# Calculated mean nearest-neighbour distance, effective electron mass, band gap and formation energy of crystals that contain arsenic

This table gives calculated mean nearest-neighbour distance, effective electron mass, band gap and formation energy for 13 crystals that contain arsenic. The method is rev-vdW-DF2, and the calculations were done in VASP.

| crystal | mean nearest-neighbour distance (Å) | electron mass (mₑ) | band gap (eV) | formation energy (eV/atom) |
|---|---|---|---|---|
| BaMnAsCl (Cm) | 2.655 | 0.88 | 0.40 | -1.0627 |
| ScInAsCl (R3m) | 2.634 | 1.17 | 1.30 | -0.9265 |
| SbAsS2I2 (P2_1/m) | 2.625 | 0.29 | 1.34 | -0.4574 |
| Sb5As3Se12 (Pm) | 2.607 | 0.32 | 0.49 | -0.1936 |
| AlInAsCl (R3m) | 2.607 | 0.50 | 1.16 | -0.4493 |
| As4Te3S3 (Cm) | 2.577 | 0.16 | 0.37 | -0.0841 |
| As2Se3 (Pnma) | 2.495 | 0.28 | 0.48 | -0.1033 |
| Sn4AsClF4 (Cm) | 2.333 | 0.62 | 0.49 | -1.4737 |
| GaAsP2S6 (P2_1) | 2.142 | 0.90 | 0.88 | -0.2821 |
| AlB7As8 (Pmm2) | 1.992 | 0.32 | 0.36 | 0.5064 |
| SiAs2TeO8 (Pm) | 1.745 | 0.85 | 1.59 | -1.4779 |
| B4AsN3 (P-6m2) | 1.625 | 0.07 | 0.31 | 0.1814 |
| As3H5O10 (P-1) | 1.324 | 0.53 | 3.07 | -1.1454 |

ScInAsCl has the largest effective electron mass in the table, 1.17 mₑ. The smallest effective electron mass belongs to B4AsN3, at 0.07 mₑ. There is a broad trend in the table. A larger effective electron mass tends to go with a lower formation energy, though not in every case. Not every crystal fits. GaAsP2S6 has the larger effective electron mass (0.90 mₑ, against 0.53 mₑ for As3H5O10) but the higher formation energy (-0.2821 eV/atom, against -1.1454 eV/atom). ScInAsCl and Sn4AsClF4 also go against the tendency. ScInAsCl has the larger effective electron mass (1.17 mₑ against 0.62 mₑ), yet its formation energy is higher than that of Sn4AsClF4: -0.9265 eV/atom against -1.4737 eV/atom. The 4 crystals that contain chlorine have a mean effective electron mass of 0.79 mₑ. For the others, the mean is 0.41 mₑ.